The data set covers 13 crystals of space group Im-3m. For each of them the elastic constant C12, density, elastic constant C11 and elastic constant C44 were calculated in UPET with PET-OMAD-S, and the results are listed in the table.

```
crystal	C12 (GPa)	density (g/cm³)	C11 (GPa)	C44 (GPa)
AgTe3	28.7	7.4	117.1	11
AgSe3	40.1	7.0	133.4	10
Zn7Pt3	73.6	10.4	128.1	4
Cd7Pt3	73.7	11.1	120.1	13
K3W4O12	80.4	7.4	491.3	91
Pt3Sn7	91.9	10.7	88.8	8
Nb7Au	134.1	10.1	223.7	56
Zr4Pt7Ge6	150.0	12.8	217.4	48
Ta3In5	152.3	11.8	63.1	64
NbAu7	173.1	17.9	164.2	49
Ta7W	174.8	17.4	211.5	30
Ta5In3	184.8	14.0	116.3	101
TaW7	209.3	19.2	420.6	116
```

The density ranges from 7.0 g/cm³ for AgSe3 up to 19.2 g/cm³ for TaW7. A higher elastic constant C12 mostly goes together with a higher density in this set, with some exceptions. One departure from this trend is Nb7Au: its elastic constant C12 of 134.1 GPa is higher than that of Cd7Pt3 (73.7 GPa), yet its density, 10.1 g/cm³, is lower than the 11.1 g/cm³ of Cd7Pt3. Splitting the table into the 4 crystals that contain tantalum and all others gives mean densities of 15.6 g/cm³ and 10.5 g/cm³, respectively.